Crystals of three elements: Debye temperature and Poisson's ratio

The following Debye temperature and Poisson's ratio of 15 crystals of three elements come from calculations I ran in VASP 6.6.1 with PBEsol.

```
crystal,structure,elastic Debye temperature (K),Poisson's ratio
ScTi2N3,Immm,933,0.215
Sc5AlN6,P-3m1,902,0.208
Nb2CN,P4/mmm,723,0.257
LiScO2,R-3m,686,0.249
Fe2SeS3,Pm,639,0.191
Na2LiF3,Immm,520,0.244
GeSn5C6,P31m,506,0.221
Sc4As3P,Pm-3m,437,0.243
NiSbS,P2_13,377,0.279
Hf2RuC,P6_3/mmc,365,0.298
Na7LiSe4,P-43m,264,0.265
Mg6BiAs3,Cm,255,0.320
YInAg2,Heusler,224,0.356
In4Sb3P,P-43m,210,0.297
NiAu2Sn,P4/mmm,173,0.422
```

Where the Poisson's ratio is higher, the Debye temperature tends to be lower. Nb2CN goes against this. Its Poisson's ratio is higher than that of GeSn5C6 (0.257 against 0.221), yet its Debye temperature is higher (723 K against 506 K). There is a further exception in my results. For ScTi2N3 I obtain a Poisson's ratio of 0.215 and a Debye temperature of 933 K, whereas for Fe2SeS3 the values are 0.191 and 639 K. So ScTi2N3 has the higher Poisson's ratio, yet its Debye temperature is higher than that of Fe2SeS3. Among the 3 entries that contain nitrogen, the Debye temperature averages 853 K. The remaining crystals average 388 K. Of all entries, ScTi2N3 shows the highest Debye temperature (933 K) and NiAu2Sn the lowest (173 K).